Computed density, band gap and mean nearest-neighbour distance for crystals that contain fluorine

We ran PBE+D3 in VASP on 11 crystals that contain fluorine. What came out is the density, band gap and mean nearest-neighbour distance you see in the table. The mean atomic mass is just the formula, worked out. No calculation needed.

| crystal | structure | mean atomic mass (u) | density (g/cm³) | band gap (eV) | mean nearest-neighbour distance (Å) |
|---|---|---|---|---|---|
| Au4NF | P-43m | 136.8 | 11.90 | 0.000 | 2.032 |
| AgF | rock salt | 63.4 | 6.75 | 0.000 | 2.499 |
| NaBiBr2F2 | P4mm | 71.6 | 6.00 | 1.663 | 2.652 |
| Cd3Br4F2 | I4/mmm | 77.2 | 4.20 | 1.817 | 2.446 |
| Cd3Br2Cl2F2 | Fmmm | 67.3 | 3.84 | 2.207 | 2.399 |
| NaBiCl2F2 | P4mm | 56.8 | 5.24 | 2.834 | 2.558 |
| CdF2 | fluorite | 50.1 | 6.12 | 2.919 | 2.366 |
| KF | rock salt | 29.0 | 2.47 | 6.061 | 2.691 |
| MgF2 | fluorite | 20.8 | 3.39 | 6.285 | 2.149 |
| SrF2 | fluorite | 41.9 | 4.20 | 6.824 | 2.526 |
| CaF2 | fluorite | 26.0 | 3.14 | 7.194 | 2.376 |

Follow one element down its group: MgF2 6.285 eV, CaF2 7.194 eV, SrF2 6.824 eV. The band gap neither rises nor falls the whole way. Now compare the band gap with the mean atomic mass. A larger band gap mostly comes with a lower mean atomic mass. Here's an exception. The band gap of Cd3Br4F2, 1.817 eV, is larger than the 0.000 eV of AgF. Even so, the mean atomic mass of Cd3Br4F2 is higher: 77.2 u, where AgF has 63.4 u.